Table of crystals that contain chlorine with their net spin moments per atom

Below you'll find net spin moments per atom for 6 crystals that contain chlorine. These are calculated values (PBE+U, run in VASP 6.6.1). The structures themselves come from an earlier relaxation with PBEsol, not with the method used here. The mean atomic mass column comes straight from the formula, not from the calculations.

```
crystal,mean atomic mass (u),net moment per atom (μB)
SmClO (P4/nmm),67.27,1.666
CdNiCl4 (I-4),52.15,0.333
PrBi2ClO4 (P4/mmm),82.29,0.250
CdCuCl4 (I-4),52.96,0.163
CuPb2H4Cl2O4 (P4mm),47.45,0.077
CuPb2H4BrClO4 (P4mm),50.87,0.077
```

Broadly, the crystals with a higher mean atomic mass are the ones with a larger net spin moment per atom, though there are exceptions. It doesn't hold for PrBi2ClO4 and SmClO. With 82.29 u against 67.27 u, PrBi2ClO4 has the higher mean atomic mass of the two, yet its net spin moment per atom (0.250 μB) is smaller than that of SmClO (1.666 μB). The 3 crystals that contain copper have a mean net spin moment per atom of 0.106 μB. The rest come to 0.750 μB.